## Values of minimum optical phonon frequency, volume per atom and bulk modulus for crystals that contain cadmium

Below are 12 crystals that contain cadmium with their minimum optical phonon frequency, volume per atom and bulk modulus. All values were calculated with PET-OMat-S using UPET 0.3.1.

```
crystal             min. optical phonon at Γ (cm⁻¹)  volume per atom (Å³)  bulk modulus (GPa)
Cd2Co3Ni3N2 (P4mm)                            97.41                 11.46                 183
CdNiSi2O6 (C2/c)                              65.68                 11.53                  96
Mg3CdO4 (P3m1)                                67.39                 13.37                 106
CdSnSeO2 (P4/mmm)                           −182.32                 18.30                  81
MgZn2CdS4 (Amm2)                              56.62                 22.33                  61
Sr2Zn5Cd5 (P-6m2)                             15.65                 22.74                  43
MgZn3CdSe5 (Imm2)                             40.66                 25.47                  51
Mg3Zn2Cd3Se8 (Pm)                             31.93                 27.15                  47
MgCd4Se5 (R3m)                                25.10                 29.29                  45
ZnCdSb4 (F222)                                30.62                 30.72                  30
CsYCd8 (C2/m)                                 23.39                 33.96                  17
Cd6HgTe7 (R3m)                                14.61                 36.47                  34
```

The highest bulk modulus in the table belongs to Cd2Co3Ni3N2, at 183 GPa, and the lowest bulk modulus belongs to CsYCd8, at 17 GPa. On the whole, a larger volume per atom goes along with a lower bulk modulus in this table. Compare Mg3Zn2Cd3Se8 with Sr2Zn5Cd5. Although the volume per atom of Mg3Zn2Cd3Se8 is larger (27.15 Å³ against 22.74 Å³), its bulk modulus is higher, at 47 GPa against 43 GPa. With a volume per atom of 11.46 Å³ for Cd2Co3Ni3N2 and 11.53 Å³ for CdNiSi2O6, the two are almost level, yet their values of bulk modulus differ clearly, at 183 GPa and 96 GPa.

Where you see a negative value in the phonon table, read it as an imaginary frequency. Any such mode tells us this form of the structure is not stable.